### Crystals of space group Amm2 that contain silver: density, mean nearest-neighbour distance and formation energy

This table covers 9 crystals of space group Amm2 that contain silver. Its columns hold the density, mean nearest-neighbour distance and formation energy, which we obtain from r2SCAN calculations in the unnamed code. The mean atomic mass does not come from the calculations. It follows from the formula.

| crystal | density (g/cm³) | mean nearest-neighbour distance (Å) | mean atomic mass (u) | formation energy (eV/atom) |
|---|---|---|---|---|
| InAgSn | 8.191 | 3.01 | 113.8 | 0.058 |
| Ag3Sn4 | 8.244 | 2.97 | 114.1 | 0.167 |
| ScZrAg5Hg | 9.602 | 2.93 | 109.5 | -0.096 |
| In4Ag3 | 8.538 | 2.93 | 111.8 | 0.001 |
| Ti3Ag5 | 8.271 | 2.84 | 85.4 | 0.098 |
| Ti2Al5Ag | 4.441 | 2.75 | 42.3 | -0.312 |
| Ga4Ag3 | 8.083 | 2.74 | 86.1 | 0.103 |
| Al4Ag3 | 6.101 | 2.69 | 61.6 | 0.058 |
| GaCu4Ag2Sn | 9.245 | 2.60 | 82.3 | 0.052 |

On the whole, the crystals with the larger mean nearest-neighbour distance also have the higher mean atomic mass. Ti2Al5Ag and GaCu4Ag2Sn break the tendency. The mean nearest-neighbour distance is larger for Ti2Al5Ag (2.75 Å, against 2.60 Å), while the mean atomic mass is lower for Ti2Al5Ag (42.3 u, against 82.3 u).